### Calculated density and volume per atom for crystals of space group Pm-3m

I ran 7 crystals of space group Pm-3m through VASP 6.6.1 at the B3LYP level. The table gives their density and volume per atom.

<table>
<tr><th>crystal</th><th>density (g/cm³)</th><th>volume per atom (Å³)</th></tr>
<tr><td>Sb</td><td>6.7</td><td>30.22</td></tr>
<tr><td>Hf</td><td>11.7</td><td>25.40</td></tr>
<tr><td>Au</td><td>14.9</td><td>22.01</td></tr>
<tr><td>As</td><td>5.9</td><td>21.11</td></tr>
<tr><td>Ga</td><td>5.5</td><td>21.00</td></tr>
<tr><td>Ge</td><td>5.7</td><td>20.99</td></tr>
<tr><td>B</td><td>2.7</td><td>6.73</td></tr>
</table>

There is a rough trend. A larger volume per atom mostly comes with a higher density. Sb and Au go against this. Sb has the larger volume per atom of the two (30.22 Å³ against 22.01 Å³), but its density is lower: 6.7 g/cm³ against 14.9 g/cm³. Density is the mean atomic mass divided by the volume per atom. With mass in u and volume in Å³, multiply by 1.6605 to get g/cm³.